# Computed mean nearest-neighbour distance and minimum direct gap of some sheets that contain germanium

Here we compare 15 sheets that contain germanium by their mean nearest-neighbour distance and minimum direct gap. The values are not measured but calculated, with rev-vdW-DF2 in VASP.

```
crystal                              form  mean nearest-neighbour distance (Å)  minimum direct gap (eV)
ScGeSbTe4                    single layer                               2.9303                    0.429
Ge2Bi2Se5                        2 layers                               2.8460                    0.424
AlGe2SbSe5                   single layer                               2.7290                    0.807
Ge2BiSbS5                    single layer                               2.7069                    0.823
ScGeSbSe4                    single layer                               2.6982                    0.919
Ge2TeSe                          4 layers                               2.6847                    0.274
GeBiSbS4                     single layer                               2.6777                    1.088
GeSnSe3S                     single layer                               2.5636                    0.339
Ge6Sn2Se5S3                      2 layers                               2.5419                    0.940
GeSnPCl                      single layer                               2.5196                    1.393
Ge4Se3S                      single layer                               2.5078                    1.254
GeSnS2                           3 layers                               2.5069                    0.984
GeAs                             2 layers                               2.4761                    0.886
Ge4SeS3                      single layer                               2.4542                    1.252
GeC          turned 180°, C over a hollow                               1.8662                    1.121
```

As a rule, though not always, the crystals whose minimum direct gap is larger are those whose mean nearest-neighbour distance is smaller. The tendency has exceptions. One is Ge2BiSbS5, which has a larger minimum direct gap than GeSnSe3S (0.823 eV against 0.339 eV) but a mean nearest-neighbour distance of 2.7069 Å, larger than the 2.5636 Å of GeSnSe3S. Looking down the column for minimum direct gap, we find the largest value for GeSnPCl (1.393 eV) and the smallest for Ge2TeSe (0.274 eV).